# Calculated work function and net spin moment per atom of films that contain cobalt

Here 7 films that contain cobalt are set side by side by their work function and net spin moment per atom. Every value was computed with RPBE using SIESTA. These calculations started from structures already relaxed with PBEsol.

```
crystal,crystal structure,film,work function (eV),net moment per atom (μB)
CoNiPd(11-20),P3m1,5.2 Å,4.15,0.982
CoMoSi(110),half-Heusler,9.7 Å,4.36,0.001
FeCo(010),Cmmm,8.0 Å,4.53,2.238
CoIr(001),C2/m,8.6 Å,4.43,0.969
CoRh4(311),–,"11 Å, Co at the surface",4.03,0.503
CoCu5(001),P2/m,6.2 Å,4.67,0.249
Co4Rh(110),I4/m,4.0 Å,3.68,1.673
```

Knowing the net spin moment per atom of a crystal here says little about its work function, as the two do not follow each other in any clear way. CoMoSi(110) has the smallest net spin moment per atom in the table (0.001 μB), and FeCo(010) the largest (2.238 μB).